Crystals of space group Cmm2 that contain phosphorus compared by lattice parameter b, formation energy, lattice parameter a and transverse speed of sound

Here 6 crystals of space group Cmm2 that contain phosphorus are set side by side by their lattice parameter b, formation energy, lattice parameter a and transverse speed of sound. Every value was computed with PET-OMAD-S using UPET.

| crystal | b (Å) | formation energy (eV/atom) | a (Å) | transverse speed of sound (km/s) |
|---|---|---|---|---|
| In2B2SbP3 | 7.4728 | 0.1386 | 6.6213 | 1.932 |
| Sc3Al3Ga2P8 | 7.8795 | −0.6165 | 7.8853 | 2.079 |
| Ga2In2SbP3 | 8.2479 | −0.1903 | 8.1668 | 2.488 |
| Al2In2SbP3 | 8.2808 | −0.2619 | 8.1835 | 2.694 |
| Mg3Sb2As2P2 | 8.9027 | −0.0966 | 8.5657 | 1.585 |
| Ga2In2Sb3P | 8.6934 | −0.1032 | 8.6416 | 2.039 |

At one end of the range stands In2B2SbP3, whose formation energy of 0.1386 eV/atom is the highest here. At the other end is Sc3Al3Ga2P8, with −0.6165 eV/atom. In most cases, the crystals with the higher transverse speed of sound turn out to be the ones with the lower formation energy. In2B2SbP3 and Mg3Sb2As2P2 go against the tendency: In2B2SbP3 has the higher transverse speed of sound of the two (1.932 km/s against 1.585 km/s), while its formation energy is higher (0.1386 eV/atom against −0.0966 eV/atom). A near tie in transverse speed of sound (2.079 km/s for Sc3Al3Ga2P8, 2.039 km/s for Ga2In2Sb3P) does not carry over to the formation energy, which is −0.6165 eV/atom for Sc3Al3Ga2P8 and −0.1032 eV/atom for Ga2In2Sb3P.